**Bulk modulus and maximum zone-centre phonon frequency without LO shift for a set of crystals of space group P-4m2**

The values of bulk modulus and maximum zone-centre phonon frequency without LO shift in this table are calculated, not measured. They come from GFN1-xTB runs in tblite 0.8.0 for 17 crystals of space group P-4m2.

```
crystal   bulk modulus (GPa)  max. phonon at Γ, no LO shift (cm⁻¹)
Ga2AsP                  62.7                                297.13
GaAlAs2                 61.8                                328.13
GaInP2                  72.1                                334.09
SiGe2Sn                 72.5                                334.50
Ga3AlAs4                50.6                                336.71
SiGeSn2                 65.7                                339.09
TaSi3Ge4                77.8                                346.06
In3AsP2                 62.5                                349.30
HfTi3S8                 89.9                                358.58
AlInP2                  69.5                                367.76
Al6AsP5                 69.5                                425.77
Si5Sn3                  71.8                                434.17
Si14GeSn                82.1                                452.70
Si7Sn                   81.3                                456.15
Be4Te3Se                86.3                                665.07
VSi5C6                 174.1                                788.17
GeSnC14                370.4                               1298.64
```

Where the maximum zone-centre phonon frequency without LO shift is higher, the bulk modulus is mostly higher too. Compare In3AsP2 with GaInP2. The maximum zone-centre phonon frequency without LO shift of In3AsP2 is higher, at 349.30 cm⁻¹ versus 334.09 cm⁻¹. Its bulk modulus, at 62.5 GPa versus 72.1 GPa, is lower all the same. Likewise, Al6AsP5 has a higher maximum zone-centre phonon frequency without LO shift than TaSi3Ge4, at 425.77 cm⁻¹ compared with 346.06 cm⁻¹. Its bulk modulus of 69.5 GPa is nevertheless lower than the 77.8 GPa of TaSi3Ge4. The highest maximum zone-centre phonon frequency without LO shift here is 1298.64 cm⁻¹, for GeSnC14. The lowest is 297.13 cm⁻¹, for Ga2AsP.